Here are 8 crystals of four elements with their band gaps. None of these numbers were measured. They come from PBE calculations run in GPAW. A separate method, r2SCAN, was used earlier to relax the crystal structures. Unlike the other values, the mean atomic mass is fixed by the formula alone.

```
crystal           mean atomic mass (u)  band gap (eV)
Mg2HfGeO6 (R3)                    39.6            4.1
Lu2ScAlO6 (I4/m)                  51.8            3.7
Ta2AsPO10 (C2)                    44.8            3.5
MnZnC2O6 (R-3)                    24.0            2.2
KScSn2O6 (Amm2)                   41.7            1.2
HfTi2CN2 (P3m1)                   52.4            0.0
TaV4WC6 (P-6)                     53.4            0.0
HfTi2IrSi4 (Pm)                   72.3            0.0
```

5 crystals in the table contain oxygen. Their mean band gap is 2.9 eV. For the rest, it is 0.0 eV. Crystals with a larger band gap mostly have a lower mean atomic mass. The rule is not strict, though. Not every crystal fits. Lu2ScAlO6 has a larger band gap than MnZnC2O6, 3.7 eV against 2.2 eV. Yet its mean atomic mass is higher, 51.8 u against 24.0 u.